### Crystals that contain oxygen: maximum atomic spin moments

The table gives maximum atomic spin moments for 11 crystals that contain oxygen, calculated with r2SCAN+rVV10 in VASP. The structures used here had been relaxed with PBEsol. The mean atomic mass is not a calculated result but follows from the formula.

| crystal | max. spin moment of an atom (μB) | mean atomic mass (u) |
|---|---|---|
| Nd2PdO4 (I4/mmm) | 0.0 | 65.56 |
| NdCoO3 (cubic perovskite) | 0.3 | 50.23 |
| TiIn3O6 (R3) | 0.5 | 48.83 |
| Zn2CuO3 (Cm) | 0.6 | 40.38 |
| HfCdCuSnO6 (R3) | 0.7 | 56.91 |
| Sr2ZrRuO6 (P4/mmm) | 1.5 | 46.35 |
| Ba2CoWO6 (Fm-3m) | 2.7 | 61.34 |
| Sr2MnFeO6 (P4/mmm) | 3.3 | 38.20 |
| NdMnO3 (cubic perovskite) | 3.4 | 49.44 |
| MnCuO2 (P-1) | 3.7 | 37.62 |
| Mn3SeO6 (R3) | 4.5 | 33.98 |

Maximum atomic spin moment ranges from 0.0 μB for Nd2PdO4 to 4.5 μB for Mn3SeO6. As a rule, though not in every case, the crystals with a higher mean atomic mass have a smaller maximum atomic spin moment.

The tendency fails for Ba2CoWO6 and TiIn3O6: mean atomic mass 61.34 u against 48.83 u, maximum atomic spin moment 2.7 μB against 0.5 μB. The crystal with the higher mean atomic mass, Ba2CoWO6, has the larger maximum atomic spin moment. With mean atomic mass 50.23 u for NdCoO3 and 49.44 u for NdMnO3, the two are close, yet their maximum atomic spin moments differ clearly: 0.3 μB against 3.4 μB.